The table below lists bulk modulus and lattice parameter a for 10 crystals of the CsCl type, calculated with LDA in SIESTA 5.4.2. Mean atomic mass is fixed by composition and is listed for reference, not as a result.

```
crystal  mean atomic mass (u)  bulk modulus (GPa)   a (Å)
LiMg                    15.62               29.65  3.3614
LiPb                   107.07               38.06  3.4736
InTe                   121.21               49.07  3.7874
YZn                     77.14               67.80  3.4539
CaPd                    73.25               73.71  3.4053
LiAu                   101.95               78.65  3.0232
MgPd                    65.36              114.95  3.1102
CoPb                   133.07              122.36  3.2111
InNi                    86.76              160.96  3.0717
AlPt                   111.03              207.22  3.0452
```

Of all entries, InTe has the largest lattice parameter a, at 3.7874 Å. LiAu has the smallest, at 3.0232 Å. As lattice parameter a goes up, bulk modulus mostly goes down: entries with a larger lattice parameter a usually show a lower bulk modulus. InTe goes against this: its lattice parameter a is larger than that of LiMg (3.7874 Å against 3.3614 Å), yet its bulk modulus is higher (49.07 GPa against 29.65 GPa). LiAu and AlPt have nearly the same lattice parameter a (3.0232 Å and 3.0452 Å) but clearly different bulk modulus (78.65 GPa and 207.22 GPa).